Computed outward shift of the neighbours and defect formation energy for point defects in crystals that contain hafnium

The table lists the outward shift of the neighbours and defect formation energy of 11 point defects in crystals that contain hafnium, calculated with SevenNet-l3i5+D3(BJ) in SevenNet 0.13.0.

| crystal | crystal structure | defect | mean outward shift of neighbours (Å) | defect formation energy (eV) |
|---|---|---|---|---|
| ZrHfSi2O8 | I-4m2 | O vacancy (site 1 of 2), cell of 35 atoms | −0.249 | 5.63 |
| Hf3Si3N8 | R3 | N vacancy (next to 2 Si), cell of 27 atoms | −0.102 | 4.43 |
| ZrHfS4 | P2/m | Hf-on-Zr antisite, cell of 24 atoms | −0.024 | −0.25 |
| Zr2HfTiO8 | I-4 | Hf-on-Zr antisite (8-fold site), cell of 24 atoms | −0.022 | −0.57 |
| HfO2 | I4_1/amd | O vacancy, cell of 29 atoms | −0.018 | 6.95 |
| ZrHfSn2S8 | P3m1 | S vacancy (site 2 of 8), cell of 35 atoms | 0.019 | 1.64 |
| ZrHfO4 | P-4m2 | Zr vacancy, cell of 23 atoms | 0.056 | 16.27 |
| Ba2HfTiO6 | Pmm2 | Hf-on-Ti antisite, cell of 40 atoms | 0.060 | −1.40 |
| ZrHfSe3S | P3m1 | S vacancy, cell of 23 atoms | 0.128 | 3.50 |
| Cs2HfF6 | P-3m1 | F vacancy, cell of 26 atoms | 0.215 | 5.63 |
| HfSeS | – | S vacancy, sheet, cell of 35 atoms | 0.384 | 3.04 |

Across the entries, the defect formation energy and the outward shift of the neighbours varied without a clear pattern between them. Across the table, the outward shift of the neighbours ranged from −0.249 Å for the O vacancy in ZrHfSi2O8 to 0.384 Å for the S vacancy in HfSeS.

Defect energies were given for neutral defects, with atoms exchanged against the pure elements.